Crystals that contain magnesium: isotopically pure lattice thermal conductivity at 300 K and maximum zone-centre phonon frequency without LO shift

Listed below are 7 crystals that contain magnesium together with their isotopically pure lattice thermal conductivity at 300 K and maximum zone-centre phonon frequency without LO shift. These values were obtained from calculations with PBEsol performed in the unnamed code.

| crystal | structure | lattice thermal conductivity at 300 K, single isotopes (W/(m K)) | max. phonon at Γ, no LO shift (cm⁻¹) |
|---|---|---|---|
| MgZn2O3 | Cmc2_1 | 26.70 | 586.32 |
| MgIn2O4 | spinel | 22.56 | 578.29 |
| MgZn3Te2Se2 | P3m1 | 6.51 | 320.70 |
| Mg5CdS6 | C2/m | 4.76 | 333.11 |
| MgTe | P4_2/mnm | 3.25 | 273.08 |
| MgHg2Te3 | P3m1 | 1.72 | 246.49 |
| MgHgSe2 | I-42d | 1.10 | 283.94 |

The highest maximum zone-centre phonon frequency without LO shift in the table was found for MgZn2O3 (586.32 cm⁻¹), the lowest for MgHg2Te3 (246.49 cm⁻¹). The maximum zone-centre phonon frequency without LO shift and the isotopically pure lattice thermal conductivity at 300 K tended to rise together: where the maximum zone-centre phonon frequency without LO shift was higher, the isotopically pure lattice thermal conductivity at 300 K was usually higher as well. A comparison of Mg5CdS6 and MgZn3Te2Se2 gave a contrary result: Mg5CdS6 had a higher maximum zone-centre phonon frequency without LO shift (333.11 cm⁻¹, against 320.70 cm⁻¹ for MgZn3Te2Se2), but its isotopically pure lattice thermal conductivity at 300 K was lower (4.76 W/(m K), against 6.51 W/(m K)). The 3 crystals that contain tellurium had a mean maximum zone-centre phonon frequency without LO shift of 280.09 cm⁻¹, against 445.42 cm⁻¹ for the others.